Below you will find 14 films that contain tellurium, each with its surface energy, band gap and ionisation energy. These numbers were calculated, not measured: the method is r2SCAN, and the program is VASP.

```
crystal             crystal structure    film  surface energy (J/m²)  band gap (eV)  ionisation energy (eV)
Zn4TeSe2S(100)                  I-42m   8.5 Å                   0.92          0.850                     4.7
SnPb4Te3S2(11-20)                R-3m   8.8 Å                   0.20          1.264                     4.8
RuTe2(001)                       Pa-3  12.8 Å                   0.89          0.546                     5.0
HgTe(10-10)                  wurtzite   8.0 Å                   0.11          0.956                     5.1
MgTe2(110)                       Pa-3   9.9 Å                   0.46          1.304                     5.2
CdHg4Te5(100)                   I-4m2   4.6 Å                   0.15          1.599                     5.3
BaTeO3(001)                    P2_1/m  20.3 Å                   0.21          3.063                     5.3
Ge6TeSe5(010)                      Cm   5.9 Å                   0.32          1.117                     5.3
Cd2Hg2Te3Se(11-20)                R3m   9.3 Å                   0.19          1.244                     5.4
AgInTe2(110)                    I-42d   6.8 Å                   0.28          1.278                     5.5
ZnCd4Te4Se(11-20)                 R3m   8.9 Å                   0.26          1.808                     5.6
MgHg2Te2S(11-20)                 P3m1   8.9 Å                   0.18          1.411                     5.6
MgCdTe2(11-20)                   P3m1   6.9 Å                   0.32          2.626                     5.9
MgTe(110)                 zinc blende  11.5 Å                   0.39          2.913                     6.1
```

As a general tendency, the band gap is larger where the ionisation energy is higher. Here is one case that does not fit: the ionisation energy is 5.6 eV for MgHg2Te2S(11-20) and 5.3 eV for BaTeO3(001), while the band gap is 1.411 eV for MgHg2Te2S(11-20) and 3.063 eV for BaTeO3(001), so MgHg2Te2S(11-20) has the smaller band gap of the two.